Ionisation energy and band gap in a set of single layers

Here are ionisation energy and band gap for 7 single layers. Every value was calculated with WC, using Quantum ESPRESSO. Before these runs, all structures were relaxed with PBEsol.

```
crystal	ionisation energy (eV)	band gap (eV)
GeSn2S3	4.6	1.3
CdGeBr6	6.9	1.5
CdGeCl6	7.7	2.7
AsI3	6.1	2.2
CdGeI6	6.0	0.4
SnPbSeS	4.2	1.0
MnBiSbSe4	4.9	0.3
```

The largest band gap in the table belongs to CdGeCl6 at 2.7 eV, and the smallest to MnBiSbSe4 at 0.3 eV. By and large, the ionisation energy is higher for crystals whose band gap is larger. Against the tendency, GeSn2S3 and CdGeI6 stand the other way round in ionisation energy: GeSn2S3 has the larger band gap (1.3 eV vs. 0.4 eV), but an ionisation energy of 4.6 eV, which is lower than 6.0 eV.